The table below lists the calculated density and volume per atom of 9 crystals of two elements, obtained with r2SCAN in the unnamed plane-wave code. Only the mean atomic mass was obtained without calculation, simply from the formula.

| crystal | mean atomic mass (u) | density (g/cm³) | volume per atom (Å³) |
|---|---|---|---|
| SiC5 (P3m1) | 14.7 | 3.375 | 7.228 |
| Fe2B (I4/mcm) | 40.8 | 7.414 | 9.146 |
| SnO2 (P2_1/c) | 50.2 | 6.903 | 12.085 |
| SiO2 (Ama2) | 20.0 | 2.206 | 15.074 |
| InP (CsCl type) | 72.9 | 6.084 | 19.897 |
| TiHg2 (fluorite) | 149.7 | 11.112 | 22.369 |
| CdS (P6_3/mmc) | 72.2 | 4.959 | 24.187 |
| CdS (I-4m2) | 72.2 | 4.868 | 24.642 |
| HgTe (NiAs type) | 164.1 | 9.493 | 28.703 |

Reading down the column, TiHg2 has the highest density, 11.112 g/cm³, and SiO2 the lowest, 2.206 g/cm³. As a rule, though not without exceptions, a higher density goes together with a higher mean atomic mass in this table. Against the tendency, Fe2B combines a higher density than CdS (P6_3/mmc) (7.414 g/cm³ against 4.959 g/cm³) with a mean atomic mass that is lower (40.8 u against 72.2 u). Although its atoms are heavier, CdS (P6_3/mmc) is the less dense of the two. The reason is that they take up more room: the volume per atom is 24.187 Å³ for CdS (P6_3/mmc) against 9.146 Å³ for Fe2B, and density is the mean atomic mass divided by the volume per atom.